Results for crystals that contain niobium: electron–phonon coupling constant, electron mean free path at 300 K and shear modulus

The table below gives the electron–phonon coupling constant, electron mean free path at 300 K and shear modulus of 7 crystals that contain niobium, as calculated with r2SCAN in the unnamed plane-wave code.

\begin{tabular}{lrrr}
\hline
crystal & electron–phonon coupling λ & electron mean free path at 300 K (nm) & shear modulus (GPa) \\
\hline
Ta2NbCN2 (Amm2) & 0.34 & 8.61 & 177.1 \\
HfNbCN (P3m1) & 0.29 & 15.06 & 160.3 \\
NbSi2 (I4/mmm) & 0.32 & 11.46 & 140.9 \\
NbAl6W (Cmmm) & 0.58 & 4.99 & 102.8 \\
Nb3W5 (Im-3m) & 0.21 & 22.28 & 102.3 \\
BaNbO3 (cubic perovskite) & 0.22 & 15.40 & 96.9 \\
HfNbSi (P3m1) & 0.45 & 4.62 & 48.6 \\
\hline
\end{tabular}

Of all crystals listed, Ta2NbCN2 has the highest shear modulus, at 177.1 GPa, and HfNbSi the lowest, at 48.6 GPa. No clear tendency is found when the electron–phonon coupling constant is compared with the shear modulus in this set. A clear difference in electron–phonon coupling constant (0.58 against 0.21) is found between NbAl6W and Nb3W5, even though their shear moduli (102.8 GPa and 102.3 GPa) are close.